Calculated basal-plane product of resistivity and mean free path and Poisson's ratio across crystals that contain silicon

The table lists 7 crystals that contain silicon. For each one it gives the basal-plane product of resistivity and mean free path and Poisson's ratio. All values were calculated with PBEsol in the unnamed plane-wave code.

| crystal | structure | basal-plane product of resistivity and mean free path (×10⁻¹⁶ Ω m²) | Poisson's ratio |
|---|---|---|---|
| Pd3Si2 | P-3m1 | 7.919 | 0.408 |
| IrRuSiGe | P4mm | 10.165 | 0.382 |
| LaSi2Ge2 | P-3m1 | 10.504 | 0.311 |
| HfPtRuSi2 | I-4m2 | 16.220 | 0.306 |
| TaNiSi4 | R-3m | 12.854 | 0.303 |
| MoSi2C3 | P3m1 | 20.570 | 0.265 |
| SrCdSi | P-6m2 | 24.243 | 0.239 |

Sort the crystals by basal-plane product of resistivity and mean free path, and the Poisson's ratio mostly falls as you go. The tendency does not hold for HfPtRuSi2 and TaNiSi4. With 16.220 ×10⁻¹⁶ Ω m² against 12.854 ×10⁻¹⁶ Ω m², HfPtRuSi2 has the larger basal-plane product of resistivity and mean free path, but with 0.306 against 0.303, its Poisson's ratio is higher. Pd3Si2 has the highest Poisson's ratio in the table, at 0.408. SrCdSi has the lowest, at 0.239.